## Table of lattice parameter a and lattice parameter b for crystals of space group Imma that contain platinum

All entries in the table come from LDA calculations in VASP and give the lattice parameter a and lattice parameter b of 8 crystals of space group Imma that contain platinum.

```
crystal  a (Å)  b (Å)
PdPt      5.47   7.74
AgPtPb    5.53   5.63
MgPtPb    5.57   6.12
HgPtPb    5.59   6.46
AlPtPb    5.60   6.09
CdPtPb    5.61   6.22
InPtPb    5.71   6.61
Mg2PtO4   5.87   6.10
```

Values of lattice parameter a range from 5.47 Å for PdPt to 5.87 Å for Mg2PtO4. Knowing the lattice parameter b of a crystal here says little about its lattice parameter a.